## Computed minimum optical phonon frequency and maximum zone-centre phonon frequency without LO shift for crystals that contain mercury

In this section I turn to 12 crystals that contain mercury. Their minimum optical phonon frequency and maximum zone-centre phonon frequency without LO shift, as listed below, come from calculations with PET-OMAD-S that I carried out in UPET. The mean atomic mass in the table is not a result of the calculations. It follows directly from the chemical formula.

```json
[
  {"crystal": "Mg2HgO3", "structure": "I4/mmm", "min. optical phonon at Γ (cm⁻¹)": -42.7, "max. phonon at Γ, no LO shift (cm⁻¹)": 538.86, "mean atomic mass (u)": 50},
  {"crystal": "Zr2HgN2", "structure": "P4mm", "min. optical phonon at Γ (cm⁻¹)": -37.9, "max. phonon at Γ, no LO shift (cm⁻¹)": 559.90, "mean atomic mass (u)": 82},
  {"crystal": "NaSc2HgTe4", "structure": "P4/mmm", "min. optical phonon at Γ (cm⁻¹)": -35.9, "max. phonon at Γ, no LO shift (cm⁻¹)": 220.45, "mean atomic mass (u)": 103},
  {"crystal": "Mg2BeHg2Te5", "structure": "R3m", "min. optical phonon at Γ (cm⁻¹)": 14.6, "max. phonon at Γ, no LO shift (cm⁻¹)": 460.00, "mean atomic mass (u)": 110},
  {"crystal": "BeHg3SeS3", "structure": "R3m", "min. optical phonon at Γ (cm⁻¹)": 15.0, "max. phonon at Γ, no LO shift (cm⁻¹)": 597.50, "mean atomic mass (u)": 98},
  {"crystal": "CdHgTeS", "structure": "Pmm2", "min. optical phonon at Γ (cm⁻¹)": 20.2, "max. phonon at Γ, no LO shift (cm⁻¹)": 237.87, "mean atomic mass (u)": 118},
  {"crystal": "ZnHgSeS", "structure": "P3m1", "min. optical phonon at Γ (cm⁻¹)": 22.0, "max. phonon at Γ, no LO shift (cm⁻¹)": 309.52, "mean atomic mass (u)": 94},
  {"crystal": "ZnCdHgSe3", "structure": "Cm", "min. optical phonon at Γ (cm⁻¹)": 29.6, "max. phonon at Γ, no LO shift (cm⁻¹)": 211.24, "mean atomic mass (u)": 103},
  {"crystal": "HgSiSb2", "structure": "R3m", "min. optical phonon at Γ (cm⁻¹)": 31.8, "max. phonon at Γ, no LO shift (cm⁻¹)": 327.61, "mean atomic mass (u)": 118},
  {"crystal": "HgPb2SeS2", "structure": "P-3m1", "min. optical phonon at Γ (cm⁻¹)": 45.9, "max. phonon at Γ, no LO shift (cm⁻¹)": 207.69, "mean atomic mass (u)": 126},
  {"crystal": "HgPbS2", "structure": "R-3m", "min. optical phonon at Γ (cm⁻¹)": 56.8, "max. phonon at Γ, no LO shift (cm⁻¹)": 226.26, "mean atomic mass (u)": 118},
  {"crystal": "LuHgSn", "structure": "half-Heusler", "min. optical phonon at Γ (cm⁻¹)": 107.0, "max. phonon at Γ, no LO shift (cm⁻¹)": 124.32, "mean atomic mass (u)": 165}
]
```

There is a tendency, though not a strict one, for the mean atomic mass to increase with the minimum optical phonon frequency. I note an exception in ZnHgSeS and Mg2BeHg2Te5. Although ZnHgSeS has a higher minimum optical phonon frequency (22.0 cm⁻¹) than Mg2BeHg2Te5 (14.6 cm⁻¹), its mean atomic mass of 94 u is lower than the 110 u found for Mg2BeHg2Te5. The minimum optical phonon frequency ranges from -42.7 cm⁻¹ for Mg2HgO3 to 107.0 cm⁻¹ for LuHgSn. Following common practice, I write imaginary phonon frequencies with a minus sign. Whenever the table contains such a value, the structure cannot be stable in this arrangement. These results do not tell us which of the crystals can be made in practice. Several of them exist only as calculated structures.